# A table of band gaps for crystals that contain tin

The following band gaps of 11 crystals that contain tin were calculated with VASP at the mBJ level. Keep in mind where the structures come from. They were relaxed earlier with LDA. Unlike the other columns, the mean atomic mass needs no calculation. The formula gives it.

| crystal | structure | mean atomic mass (u) | band gap (eV) |
|---|---|---|---|
| Sn2Pb2Te2SeS | P4/mmm | 127.3 | 0.00 |
| SnPbTeS | P4/mmm | 121.4 | 0.00 |
| MoSn2 | P6_222 | 111.1 | 0.37 |
| SrTi2SnO6 | Fm-3m | 39.8 | 1.76 |
| GeSn2N4 | P2_1/m | 52.3 | 1.93 |
| SnSiO3 | Amm2 | 39.0 | 2.09 |
| SnPbO3 | Amm2 | 74.8 | 2.80 |
| SiSnPbO6 | P2 | 50.0 | 3.41 |
| SrCaSn2O6 | I-42m | 46.1 | 3.87 |
| SiGeSnO6 | P2 | 35.0 | 5.57 |
| Si2SnO6 | C2 | 30.1 | 5.60 |

Compare two groups. Group one: the 7 crystals that contain oxygen, with a mean band gap of 3.59 eV. Group two: the rest, with 0.57 eV. The band gap and the mean atomic mass tend to move in opposite directions in this table. A crystal with a larger band gap will most often have a lower mean atomic mass. A few may break the pattern. The trend does not hold for every pair. Compare SnPbO3 with SrTi2SnO6. The band gap of SnPbO3 is 2.80 eV, that of SrTi2SnO6 is 1.76 eV. But the mean atomic mass of SnPbO3 is higher, at 74.8 u against 39.8 u. Some of these crystals exist only on paper. Calculations like these do not settle whether they can be made.